Calculations with rigid-ion Morse in LAMMPS gave the volume per atom and shear modulus shown below for 15 crystals that contain zirconium. The mean atomic mass is not a calculated result. It follows from the chemical formula.

| crystal | structure | volume per atom (Å³) | shear modulus (GPa) | mean atomic mass (u) |
|---|---|---|---|---|
| Ba3SrZr2Sn2O12 | I4mm | 14.3 | 98 | 55.57 |
| Ba3ZrTiSnO9 | Amm2 | 13.9 | 94 | 54.25 |
| Ba2SrZr2SnO9 | P3m1 | 14.4 | 97 | 53.83 |
| BaSrZr2O6 | I-42m | 14.5 | 98 | 50.34 |
| Sr2ZrSnO6 | C2/m | 13.7 | 76 | 48.12 |
| Zr3SnO8 | R-3 | 11.5 | 142 | 43.36 |
| ZrO2 | C2/m | 15.1 | 58 | 41.07 |
| ZrZnO3 | R3c | 11.5 | 99 | 40.92 |
| Zr2CoNiO6 | R3 | 11.9 | 60 | 39.61 |
| Zr2GeO6 | P-3m1 | 10.4 | 116 | 39.01 |
| Zr2SiSnO8 | Cmm2 | 11.4 | 126 | 38.10 |
| ZrGeO4 | P2_12_12 | 11.0 | 121 | 37.98 |
| ZrTiZn2O6 | C2/m | 12.4 | 82 | 36.58 |
| ZrSiGeSnO8 | P-1 | 10.5 | 131 | 36.55 |
| ZrTiSiSnO8 | P-1 | 10.8 | 122 | 34.49 |

Sorting by shear modulus shows a tendency: a higher shear modulus is usually paired with a smaller volume per atom. One exception is BaSrZr2O6 against Zr2CoNiO6: BaSrZr2O6 has the higher shear modulus (98 GPa against 60 GPa), yet its volume per atom is larger (14.5 Å³ against 11.9 Å³).

Another deviation occurs between Zr3SnO8 and Zr2GeO6. The shear modulus is higher for Zr3SnO8 (142 GPa) than for Zr2GeO6 (116 GPa), whereas the volume per atom is larger for Zr3SnO8 (11.5 Å³) than for Zr2GeO6 (10.4 Å³). The shear modulus ranges from 58 GPa for ZrO2 to 142 GPa for Zr3SnO8. BaSrZr2O6 and ZrZnO3 have nearly the same shear modulus (98 GPa and 99 GPa) but clearly different volumes per atom (14.5 Å³ and 11.5 Å³).